### Calculated maximum shift of a host atom and outward shift of the neighbours for point defects in crystals that contain selenium

Here are maximum shift of a host atom and outward shift of the neighbours for 12 point defects in crystals that contain selenium. None of these are measured. They were calculated with Stillinger-Weber in LAMMPS 22 Jul 2025.

<table>
<tr><th>crystal</th><th>crystal structure</th><th>defect</th><th>max. shift of a host atom (Å)</th><th>mean outward shift of neighbours (Å)</th></tr>
<tr><td>Hg4SeS3</td><td>P-43m</td><td>Hg-on-Se antisite, cell of 32 atoms</td><td>0.337</td><td>0.337</td></tr>
<tr><td>ZnCd4Te4Se</td><td>I-4m2</td><td>Te-on-Cd antisite (next to 2 Se and 2 Te), cell of 30 atoms</td><td>0.199</td><td>0.164</td></tr>
<tr><td>Cd3SeS2</td><td>P3m1</td><td>Cd-on-Se antisite, cell of 24 atoms</td><td>0.199</td><td>0.136</td></tr>
<tr><td>Cd5Te2SeS2</td><td>R3m</td><td>S vacancy (site 2 of 2), cell of 29 atoms</td><td>0.146</td><td>0.120</td></tr>
<tr><td>Zn3Cd3TeSe3S2</td><td>P31m</td><td>Te-on-Cd antisite, cell of 36 atoms</td><td>0.142</td><td>0.106</td></tr>
<tr><td>WTeSe</td><td>–</td><td>Se-on-Te antisite, sheet, cell of 36 atoms</td><td>0.054</td><td>-0.025</td></tr>
<tr><td>Zn3SeS2</td><td>Cm</td><td>S-on-Se antisite, +1.2% biaxial strain in the (11-20) plane, cell of 24 atoms</td><td>0.082</td><td>-0.069</td></tr>
<tr><td>ZnCdTeSe</td><td>Cm</td><td>Zn-on-Cd antisite (site 2 of 3), cell of 24 atoms</td><td>0.121</td><td>-0.099</td></tr>
<tr><td>Zn3Te2Se</td><td>P3m1</td><td>Se-on-Te antisite (site 1 of 2), cell of 24 atoms</td><td>0.158</td><td>-0.123</td></tr>
<tr><td>Zn3Hg2Se5</td><td>Imm2</td><td>Zn-on-Hg antisite, cell of 30 atoms</td><td>0.134</td><td>-0.127</td></tr>
<tr><td>Zn2TeSe</td><td>R3m</td><td>Zn vacancy (next to 1 Se and 3 Te), cell of 27 atoms</td><td>0.351</td><td>-0.229</td></tr>
<tr><td>Zn6Cd2SeS7</td><td>P3m1</td><td>Zn vacancy (site 3 of 6), cell of 47 atoms</td><td>0.355</td><td>-0.328</td></tr>
</table>

Maximum shift of a host atom does not tell us much about outward shift of the neighbours here. There is no clear pattern.